Volume per atom and density of crystals of two elements

PBE calculations in the unnamed code supplied the volume per atom and density of the 18 crystals of two elements in the following table. The mean atomic mass is fixed by the composition and is not an outcome of the calculations.

| crystal | mean atomic mass (u) | volume per atom (Å³) | density (g/cm³) |
|---|---|---|---|
| HgSi4 (Im-3m) | 62.59 | 22.2 | 4.68 |
| RhGe2 (P6/mmm) | 82.72 | 16.3 | 8.41 |
| NaBe3 (Pmmn) | 12.51 | 15.5 | 1.34 |
| Si2Ge (P2_1/m) | 42.93 | 17.5 | 4.07 |
| Li2H (Pmmn) | 4.96 | 11.8 | 0.70 |
| Zr2S3 (R32) | 55.73 | 21.5 | 4.30 |
| TiTe2 (P4/nmm) | 101.02 | 25.3 | 6.62 |
| PdBr (rock salt) | 93.16 | 20.7 | 7.47 |
| B6N (P6/mmm) | 11.27 | 7.2 | 2.60 |
| Ba2C3 (R-3m) | 62.14 | 18.5 | 5.59 |
| EuSe2 (fluorite) | 103.30 | 28.6 | 6.00 |
| Be5Ir (P-62m) | 39.55 | 9.0 | 7.27 |
| CaNb2 (P4_2/nmc) | 75.30 | 26.1 | 4.80 |
| Be2As (R-3m) | 30.98 | 13.2 | 3.90 |
| MoGe (WC type) | 84.29 | 16.1 | 8.71 |
| CdS (I-4m2) | 72.23 | 24.6 | 4.87 |
| NbSb (WC type) | 107.33 | 21.4 | 8.35 |
| BiO5 (I222) | 48.16 | 13.0 | 6.16 |

The volume per atom and the mean atomic mass broadly go together: crystals whose volume per atom is larger mostly have a higher mean atomic mass. An exception is Zr2S3: its volume per atom is larger than that of MoGe (21.5 Å³ against 16.1 Å³), yet its mean atomic mass is lower (55.73 u against 84.29 u).

For the 3 crystals that contain beryllium, the mean volume per atom comes to 12.6 Å³. The remaining crystals average 19.4 Å³. The volume per atom ranges from 7.2 Å³ for B6N to 28.6 Å³ for EuSe2.